## Table of minimum direct gap and electronic permittivity, crystals with the zinc-blende structure

Calculated values of minimum direct gap and electronic permittivity for 9 crystals with the zinc-blende structure follow. Method: PBE+D3(BJ). Program: Quantum ESPRESSO 7.5. Geometries come from an earlier relaxation with PBEsol. The column of mean atomic mass comes from the chemical formula alone.

\begin{tabular}{lrrr}
\hline
crystal & minimum direct gap (eV) & electronic relative permittivity & mean atomic mass (u) \\
\hline
SiC & 4.6 & 6.94 & 20 \\
BP & 3.4 & 9.15 & 21 \\
AlP & 3.2 & 8.12 & 29 \\
BAs & 3.3 & 9.75 & 43 \\
ZnS & 2.2 & 5.91 & 49 \\
BN & 8.9 & 4.59 & 12 \\
BSb & 2.7 & 11.24 & 66 \\
AlN & 4.1 & 4.60 & 20 \\
GaP & 1.9 & 10.31 & 50 \\
\hline
\end{tabular}

- In most cases, the minimum direct gap is smaller where the mean atomic mass is higher.
- BAs runs against this: its mean atomic mass is higher than that of AlP (43 u against 29 u), yet its minimum direct gap is larger (3.3 eV against 3.2 eV).
- Down the group, in the series BN 8.9 eV, BP 3.4 eV, BAs 3.3 eV, BSb 2.7 eV, the minimum direct gap decreases step by step.
- For BN the minimum direct gap is 8.9 eV, the largest minimum direct gap listed. For GaP it is 1.9 eV, the smallest minimum direct gap listed.